For this table we took 9 crystals of two elements and ran HSEsol calculations in VASP to get their band gaps. Before any of this, the crystal structures had been relaxed with r2SCAN. The mean atomic mass was simply worked out from each formula and was not part of the calculated results.

```
crystal  structure  band gap (eV)  mean atomic mass (u)
AlP       wurtzite            2.6                  29.0
GaRu     CsCl type            0.0                  85.4
GeC       wurtzite            3.2                  42.3
AuSn     NiAs type            0.0                 157.8
RhAs2       P2_1/c            0.7                  84.3
MgO      rock salt            6.5                  20.2
RhSi         P2_13            0.0                  65.5
VCl      rock salt            0.0                  43.2
MgTe     NiAs type            1.5                  76.0
```

On the whole, mean atomic mass and band gap pulled in opposite directions here. Where the mean atomic mass was higher, the band gap was mostly smaller. One exception was RhAs2 against VCl. RhAs2 had the higher mean atomic mass (84.3 u against 43.2 u), yet its band gap was larger, 0.7 eV against 0.0 eV.